The table lists the densities of states near the Fermi level of 7 crystals that contain carbon, calculated with PBE in VASP 6.6.1. All calculations use structures relaxed beforehand with r2SCAN. We take the mean atomic mass from the formula, not from the calculations.

```json
[
  {"crystal": "Sc2BC2 (I4/mmm)", "mean atomic mass (u)": 24.95, "DOS within 0.2 eV of the Fermi level (states/eV per atom)": 0.380},
  {"crystal": "ScNbCS (R3m)", "mean atomic mass (u)": 45.48, "DOS within 0.2 eV of the Fermi level (states/eV per atom)": 0.305},
  {"crystal": "W2SiC (R-3m)", "mean atomic mass (u)": 101.94, "DOS within 0.2 eV of the Fermi level (states/eV per atom)": 0.557},
  {"crystal": "Hf5CN4 (I4/m)", "mean atomic mass (u)": 96.05, "DOS within 0.2 eV of the Fermi level (states/eV per atom)": 0.267},
  {"crystal": "Ti5C2N3 (C2/m)", "mean atomic mass (u)": 30.54, "DOS within 0.2 eV of the Fermi level (states/eV per atom)": 0.351},
  {"crystal": "Si7C (R3m)", "mean atomic mass (u)": 26.08, "DOS within 0.2 eV of the Fermi level (states/eV per atom)": 0.064},
  {"crystal": "Zr5CN4 (I4/m)", "mean atomic mass (u)": 52.42, "DOS within 0.2 eV of the Fermi level (states/eV per atom)": 0.303}
]
```

Sorting by density of states near the Fermi level leaves the mean atomic mass without a recognizable pattern.